### Results for crystals of space group I-4m2: density of states at the Fermi level and lattice parameter a

PBEsol calculations in VASP gave the density of states at the Fermi level and lattice parameter a listed here for 6 crystals of space group I-4m2. Calculations of this kind do not show whether all of these crystals can be made, and some of them exist only on paper.

```
crystal,DOS at the Fermi level (states/eV per atom),a (Å)
Mg2TaBiN4,0.1,4.4983
Mg2NbBiN4,0.1,4.5112
Mg2BiSbN4,0.2,4.5887
SrNiCuAs2,0.4,4.1336
Mg2VBiN4,0.5,4.4187
TaAl2Co,0.6,3.8116
```

On the whole, a higher density of states at the Fermi level went with a smaller lattice parameter a in this table. The comparison of Mg2BiSbN4 with Mg2TaBiN4 ran the other way. With 0.2 states/eV per atom against 0.1 states/eV per atom, Mg2BiSbN4 had the higher density of states at the Fermi level, yet its lattice parameter a of 4.5887 Å was larger than the 4.4983 Å of Mg2TaBiN4.